Calculated with LAK in VASP: formation energy, density and volume per atom for 10 crystals that contain tantalum. Mean atomic mass is taken from the formula alone.

```
crystal,structure,formation energy (eV/atom),mean atomic mass (u),density (g/cm³),volume per atom (Å³)
TaHO3,R-3c,-2.26,46,8.38,9.1
LiTaO3,R3c,-3.06,47,7.30,10.7
Ba2ScTaO6,P4/mmm,-3.50,60,6.87,14.4
TaNbN2,P3m1,-0.88,75,9.35,13.4
TaMoN2,P-3m1,-0.66,76,11.80,10.7
Ta3NbC4,Pm-3m,-0.66,85,12.48,11.4
TaWMoP3,R3,-0.61,92,10.11,15.2
Ta3Cu2,P-3m1,0.49,134,12.85,17.3
Ta2NbSb,Ama2,-0.20,144,12.52,19.1
TaRuW2,F-43m,-0.07,162,16.59,16.3
```

On the whole, density follows formation energy: the higher the formation energy, the higher the density, with exceptions. TaWMoP3 and Ta3NbC4 go against this: TaWMoP3 has the higher formation energy (-0.61 eV/atom against -0.66 eV/atom) but the lower density (10.11 g/cm³ against 12.48 g/cm³). Mean formation energy: -2.94 eV/atom for the 3 crystals that contain oxygen, -0.37 eV/atom for the others.